## Films with (110) faces and their ionisation energy, electron affinity and mean nearest-neighbour distance

The table lists the ionisation energy, electron affinity and mean nearest-neighbour distance of 6 films with (110) faces, as calculated with PW91 in SIESTA 5.4.2.

| crystal | crystal structure | film | ionisation energy (eV) | electron affinity (eV) | mean nearest-neighbour distance (Å) |
|---|---|---|---|---|---|
| ZrSiO4(110) | F-43m | 8.8 Å | 5.845 | 4.78 | 1.691 |
| LaVN2F2(110) | Imma | 8.0 Å | 5.281 | 3.83 | 1.892 |
| ZnCdO2(110) | P4/mmm | 4.5 Å | 4.575 | 4.53 | 2.163 |
| In2BiP(110) | – | 10 Å, P at the surface | 4.658 | 4.55 | 2.725 |
| In2BiAs(110) | – | 10 Å, As at the surface | 4.544 | 4.34 | 2.792 |
| InBi(110) | – | 10 Å, Bi at the surface | 4.008 | 3.80 | 2.961 |

The largest mean nearest-neighbour distance in the table is found for InBi(110) (2.961 Å), the smallest for ZrSiO4(110) (1.691 Å). A larger mean nearest-neighbour distance is in general accompanied by a lower ionisation energy. The tendency is not followed by In2BiP(110) and ZnCdO2(110). Although the mean nearest-neighbour distance of In2BiP(110) is larger (2.725 Å against 2.163 Å), its ionisation energy is higher than that of ZnCdO2(110) (4.658 eV against 4.575 eV).